The table below lists the maximum gap near the Fermi level and maximum atomic spin moment of 6 point defects in crystals that contain oxygen, which I calculated with RS-DDH in VASP 6.6.1. The geometries come from an earlier relaxation with r2SCAN.

| crystal | crystal structure | defect | max. gap near the Fermi level (eV) | max. spin moment of an atom (μB) |
|---|---|---|---|---|
| MgAl2O4 | Cmcm | Na-doped, cell of 42 atoms | 5.9 | 0.359 |
| Ba2TiPbO6 | Fm-3m | N-doped, cell of 30 atoms | 0.7 | 0.668 |
| Sr3V2O8 | R-3m | Rb-doped, cell of 52 atoms | 5.0 | 0.078 |
| La2O3 | P-3m1 | 11.1% Si | 1.3 | 0.482 |
| HfPbO3 | R3c | Al-doped, cell of 30 atoms | 2.3 | 0.245 |
| LiLa2FeO6 | R-3 | S-doped, cell of 40 atoms | 1.8 | 2.731 |

The data show an inverse link between maximum gap near the Fermi level and maximum atomic spin moment, although some crystals may not follow it. Not every crystal fits. Compared with Rb-doped Sr3V2O8, Na-doped MgAl2O4 has a larger maximum gap near the Fermi level (5.9 eV versus 5.0 eV) but a larger maximum atomic spin moment (0.359 μB versus 0.078 μB). Of all entries, S-doped LiLa2FeO6 shows the largest maximum atomic spin moment (2.731 μB), while Rb-doped Sr3V2O8 shows the smallest maximum atomic spin moment (0.078 μB).